I calculated the mean nearest-neighbour distance and formation energy of 10 crystals that contain indium with WC in GPAW, and the results are in the table below. I added the mean atomic mass for comparison. It comes from the formula, not from the calculations.

```
crystal     structure  mean atomic mass (u)  mean nearest-neighbour distance (Å)  formation energy (eV/atom)
ScGa2InO6       P-6m2                 39.52                                 2.00                     −2.2566
ScGa2InO6       P-3m1                 39.52                                 2.00                     −2.2570
InBP2            P3m1                 46.89                                 2.12                      0.1368
YIn2N3          P-3m1                 60.09                                 2.36                     −0.5092
InFe6Si          R-3m                 59.75                                 2.38                     −0.0673
GaIn2As3         Imm2                 87.35                                 2.52                     −0.2281
In2SbP           P3m1                 95.59                                 2.62                     −0.0887
In3Sb2As        I-4m2                110.48                                 2.74                     −0.1026
LiIn2Rh       Heusler                 84.87                                 2.79                     −0.4518
Rb2InAuBr6      Fm-3m                 96.22                                 2.94                     −1.1395
```

There is a general tendency for the mean nearest-neighbour distance and the mean atomic mass to rise together, though not in every case. Compare LiIn2Rh and In2SbP: the mean nearest-neighbour distance is larger for LiIn2Rh (2.79 Å, against 2.62 Å), but the mean atomic mass is lower (84.87 u, against 95.59 u).